The table below lists density of states at the Fermi level, Fermi velocity and mean nearest-neighbour distance for 11 crystals of three elements. These are calculated values, obtained with LDA using CP2K. The mean atomic mass is listed for reference. It is fixed by the formula rather than computed.

```
crystal  structure  DOS at the Fermi level (states/eV per atom)  mean Fermi velocity (×10⁵ m/s)  mean atomic mass (u)  mean nearest-neighbour distance (Å)
FePbO2      P4/mmm                                        0.990                             1.8                    74                               2.3467
TiSiS2        Pmm2                                        0.188                             4.4                    35                               2.4251
V2CO          R-3m                                        0.498                             4.4                    32                               2.0161
NaVSe2        R-3m                                        1.492                             1.0                    58                               2.6265
ScBP2         P3m1                                        0.602                             2.6                    29                               2.0985
ScBSb2        P3m1                                        0.811                             2.4                    75                               2.3819
Si2GeC         R3m                                        0.193                             7.9                    35                               2.0087
Ga2SbP        R-3m                                        0.421                            11.9                    73                               2.6113
ScBAs2        P3m1                                        0.628                             2.6                    51                               2.1912
CuPbO2        P4mm                                        0.217                             5.6                    76                               2.0308
ZnFeO2      P4/mmm                                        0.556                             2.3                    38                               2.0906
```

NaVSe2 has the highest density of states at the Fermi level, at 1.492 states/eV per atom, while TiSiS2 has the lowest, at 0.188 states/eV per atom. Crystals with a higher Fermi velocity tend to have a lower density of states at the Fermi level, though this is a tendency rather than a strict rule.

Ga2SbP and TiSiS2 are a case where the trend breaks. Although Ga2SbP has the higher Fermi velocity, at 11.9 ×10⁵ m/s versus 4.4 ×10⁵ m/s, its density of states at the Fermi level is higher, at 0.421 states/eV per atom versus 0.188 states/eV per atom. The series ScBP2 0.602 states/eV per atom, ScBAs2 0.628 states/eV per atom, ScBSb2 0.811 states/eV per atom changes one element down a group, and the density of states at the Fermi level increases each time.